Density, Fermi velocity and volume per atom of crystals of space group P-3m1

For 7 crystals of space group P-3m1, the density, Fermi velocity and volume per atom were calculated with LAK using VASP, and the results are given below. The mean atomic mass is not a calculated result but follows directly from the chemical formula.

```json
[
  {"crystal": "Nb2CN", "density (g/cm³)": 7.868, "mean Fermi velocity (×10⁵ m/s)": 4.20, "mean atomic mass (u)": 53.0, "volume per atom (Å³)": 11.2},
  {"crystal": "AlAuTe2", "density (g/cm³)": 7.651, "mean Fermi velocity (×10⁵ m/s)": 5.23, "mean atomic mass (u)": 119.8, "volume per atom (Å³)": 26.0},
  {"crystal": "TaMoN2", "density (g/cm³)": 11.805, "mean Fermi velocity (×10⁵ m/s)": 5.95, "mean atomic mass (u)": 76.2, "volume per atom (Å³)": 10.7},
  {"crystal": "CrMoC2", "density (g/cm³)": 7.389, "mean Fermi velocity (×10⁵ m/s)": 2.88, "mean atomic mass (u)": 43.0, "volume per atom (Å³)": 9.7},
  {"crystal": "VMoC2", "density (g/cm³)": 6.986, "mean Fermi velocity (×10⁵ m/s)": 2.94, "mean atomic mass (u)": 42.7, "volume per atom (Å³)": 10.2},
  {"crystal": "TaMoC2", "density (g/cm³)": 10.987, "mean Fermi velocity (×10⁵ m/s)": 3.86, "mean atomic mass (u)": 75.2, "volume per atom (Å³)": 11.4},
  {"crystal": "CoAuAs2", "density (g/cm³)": 9.627, "mean Fermi velocity (×10⁵ m/s)": 3.84, "mean atomic mass (u)": 101.4, "volume per atom (Å³)": 17.5}
]
```

In general, a larger volume per atom goes with a higher mean atomic mass in this table, although the relation does not hold for every pair. One deviation is found for Nb2CN and TaMoN2. The volume per atom is 11.2 Å³ for Nb2CN and 10.7 Å³ for TaMoN2, while the mean atomic mass is 53.0 u and 76.2 u, so the mean atomic mass of Nb2CN is lower despite its larger volume per atom. The 4 crystals that contain molybdenum have a mean volume per atom of 10.5 Å³, the remaining ones a mean of 18.2 Å³. The volume per atom ranges from 9.7 Å³ for CrMoC2 to 26.0 Å³ for AlAuTe2.